This table brings together 16 crystals of space group P6_3/mmc and reports their density and volume per atom, which we compute with PBEsol in VASP. The mean atomic mass in the table follows from the formula and not from the calculations.

```
crystal,density (g/cm³),mean atomic mass (u),volume per atom (Å³)
H,0.1,1,16.15
NaH,1.2,12,16.33
N,0.9,14,26.70
NaF,2.3,21,15.00
KCl,1.6,37,37.80
Sc3Al,3.2,40,20.96
ZnO,5.9,41,11.37
SbS2,4.8,62,21.64
NaI,3.1,75,40.36
MoSe2,6.9,85,20.34
PtS2,8.1,86,17.64
InSe,5.5,97,29.52
Tc,11.5,97,13.99
Pt2B,17.7,134,12.55
Hg,14.0,201,23.74
Tl,12.0,204,28.37
```

In this set, the volume per atom does not follow the density in any recognizable way. To obtain the density in g/cm³, one divides the mean atomic mass in u by the volume per atom in Å³ and multiplies the result by 1.6605. The volume per atom ranges from 11.37 Å³ for ZnO to 40.36 Å³ for NaI.